### Table of band gaps for crystals of space group C222

Calculated band gaps are given for 9 crystals of space group C222. The calculations used PBE and were run in VASP. The input structures were relaxed with PBEsol prior to this work. The mean atomic mass requires no calculation beyond the formula of each crystal.

```
crystal	band gap (eV)	mean atomic mass (u)
YScTa2Ga4As4	0.0	89.5
ZrTaMo2Si8	0.0	57.4
CuAuSn8	0.0	121.0
Hf2SnO6	3.7	63.5
ZrSi2O6	5.1	27.0
TiSi2O6	4.2	22.2
HfSi2O6	5.0	36.7
Ti2NbVSi8	0.0	38.7
Zr2TiGeO8	2.9	35.9
```

The mean atomic mass and the band gap broadly move in opposite directions: a higher mean atomic mass usually comes with a smaller band gap. The tendency does not hold for Hf2SnO6 compared with Ti2NbVSi8. With a higher mean atomic mass (63.5 u, against 38.7 u for Ti2NbVSi8), Hf2SnO6 has a larger band gap, 3.7 eV against 0.0 eV.

PBE generally gives band gaps below the measured ones.